The following table gives calculated values of the density of states near the Fermi level, defect formation energy and maximum shift of a host atom for 18 aluminium vacancies. All calculations were carried out with PBEsol in VASP 6.6.1.

| crystal | crystal structure | defect | DOS within 0.4 eV of the Fermi level (states/eV per atom) | defect formation energy (eV) | max. shift of a host atom (Å) |
|---|---|---|---|---|---|
| Al2PN | R-3m | Al vacancy, cell of 27 atoms | 0.15 | -1.18 | 0.784 |
| TaAl10Cu | R-3 | Al vacancy (next to 9 Al and 3 Cu), cell of 35 atoms | 0.40 | 0.32 | 0.157 |
| AlGaAsN | P3m1 | Al vacancy, cell of 35 atoms | 0.12 | 0.67 | 0.510 |
| Al | P6_3/mmc | Al vacancy (site 2 of 2), cell of 35 atoms | 0.42 | 0.82 | 0.046 |
| ScAl3 | Cu3Au type | Al vacancy, cell of 31 atoms | 0.35 | 0.97 | 0.041 |
| AlPt3 | P4/mbm | Al vacancy, cell of 31 atoms | 0.63 | 1.08 | 0.104 |
| AlMoB | Cmcm | Al vacancy, cell of 29 atoms | 0.24 | 1.44 | 0.234 |
| TaMnAl10 | P312 | Al vacancy (site 2 of 5), cell of 35 atoms | 0.41 | 1.49 | 0.176 |
| TaNb2Al12Mo | Pmmm | Al vacancy (site 3 of 6), cell of 31 atoms | 0.28 | 1.89 | 0.161 |
| Zr2Al | P6_3/mmc | Al vacancy, cell of 35 atoms | 1.01 | 1.97 | 0.353 |
| Al10WMo | P312 | Al vacancy (site 3 of 5), cell of 35 atoms | 0.28 | 2.10 | 0.137 |
| TaNbAl6 | C2/m | Al vacancy (next to 8 Al, 2 Nb and 2 Ta), cell of 23 atoms | 0.36 | 2.38 | 0.068 |
| Al3NiRh2 | P-3m1 | Al vacancy (8-fold site), cell of 35 atoms | 0.49 | 2.43 | 0.040 |
| Ti4AlCdC2 | P-6m2 | Al vacancy, cell of 31 atoms | 0.64 | 2.99 | 0.029 |
| Ti2AlMo | Heusler | Al vacancy, cell of 31 atoms | 0.81 | 3.00 | 0.129 |
| TiAl2CoNi2 | Amm2 | Al vacancy (next to 4 Al, 4 Co, 4 Ni and 2 Ti), cell of 23 atoms | 0.69 | 3.07 | 0.100 |
| Zr2AlN | P6_3/mmc | Al vacancy, cell of 31 atoms | 0.47 | 3.09 | 0.068 |
| AlNi6Bi | P4/mmm | Al vacancy, cell of 31 atoms | 0.82 | 4.03 | 0.097 |

The density of states near the Fermi level and the defect formation energy went largely together: a higher density of states near the Fermi level usually came with a higher defect formation energy. One exception was the Al vacancy in Zr2Al: its density of states near the Fermi level was higher than that of the Al vacancy in Zr2AlN (1.01 states/eV per atom against 0.47 states/eV per atom), yet its defect formation energy, 1.97 eV, was lower than the 3.09 eV of the Al vacancy in Zr2AlN. The mean defect formation energy was 3.18 eV for the 3 crystals that contain nickel and 1.54 eV for the others. The defects were neutral, and their energies referred to atoms exchanged with the pure elements.